This page collects 11 crystals of four elements together with their formation energy, shear modulus and maximum zone-centre phonon frequency without LO shift, which we calculated with PET-OMat-S using UPET.

| crystal | structure | formation energy (eV/atom) | shear modulus (GPa) | max. phonon at Γ, no LO shift (cm⁻¹) |
|---|---|---|---|---|
| Si5Ge2PbC4 | Pmm2 | 0.406 | 70.60 | 685.3 |
| Zn2Ni2SbAs | P4mm | -0.108 | 24.09 | 222.4 |
| Ga3In3As4P2 | Cm | -0.264 | 31.26 | 325.1 |
| TiRuWC | P6_3mc | -0.349 | 105.13 | 667.8 |
| Al2CoNi2Pt | P4mm | -0.437 | 52.20 | 324.7 |
| ZrHfAl4C5 | R3m | -0.439 | 129.58 | 777.3 |
| HfTaAl4Co6 | Pmm2 | -0.484 | 66.49 | 349.0 |
| Ti4PdPt3Si8 | Pm | -0.503 | 41.67 | 442.0 |
| Ba2NbAlSe6 | P4/mmm | -1.147 | 27.69 | 214.6 |
| Cs2CuPbBr6 | Fm-3m | -1.234 | 7.25 | 153.1 |
| Hf2TiTaN4 | Cmmm | -1.577 | 123.70 | 572.5 |

ZrHfAl4C5 shows the highest shear modulus in this set, 129.58 GPa, and Cs2CuPbBr6 the lowest, 7.25 GPa. Sorting the table by shear modulus shows the maximum zone-centre phonon frequency without LO shift mostly rising with it, so crystals with a higher shear modulus usually have a higher maximum zone-centre phonon frequency without LO shift.

Hf2TiTaN4 and Si5Ge2PbC4 break the pattern: Hf2TiTaN4 has the higher shear modulus of the two (123.70 GPa versus 70.60 GPa), and still its maximum zone-centre phonon frequency without LO shift (572.5 cm⁻¹) is lower than that of Si5Ge2PbC4 (685.3 cm⁻¹). Taken as a group, the 3 crystals that contain hafnium have a mean shear modulus of 106.59 GPa, the others one of 44.99 GPa.